# Table of density of states near the Fermi level and volume per atom: crystals of four elements

The density of states near the Fermi level and volume per atom of 9 crystals of four elements were computed in VASP at the PBEsol level and are listed here.

| crystal | structure | DOS within 0.2 eV of the Fermi level (states/eV per atom) | volume per atom (Å³) |
|---|---|---|---|
| Ba2ReWO6 | Fm-3m | 0.3 | 12.951 |
| CeIn3Ag2Rh | P-4m2 | 1.3 | 21.905 |
| La2MnCrS6 | Fm-3m | 0.3 | 19.162 |
| Ni3IrSi2Ge2 | Pm | 0.3 | 13.126 |
| La2Sc2SiPb | I4mm | 1.4 | 26.675 |
| CuAg3Pd2Sn2 | Pm | 0.4 | 16.516 |
| ZrCo2NiGe4 | Pm | 0.5 | 14.480 |
| Zr2Nb3C2N3 | R3m | 0.3 | 11.254 |
| YScGa2N4 | Cmmm | 0.1 | 11.396 |

- Of all entries, La2Sc2SiPb reaches the highest density of states near the Fermi level (1.4 states/eV per atom) and YScGa2N4 the lowest (0.1 states/eV per atom).
- Where the volume per atom is larger, the density of states near the Fermi level is usually higher too.
- La2MnCrS6 and ZrCo2NiGe4 run against this tendency: La2MnCrS6 has the larger volume per atom (19.162 Å³ against 14.480 Å³), yet its density of states near the Fermi level is lower, 0.3 states/eV per atom against 0.5 states/eV per atom.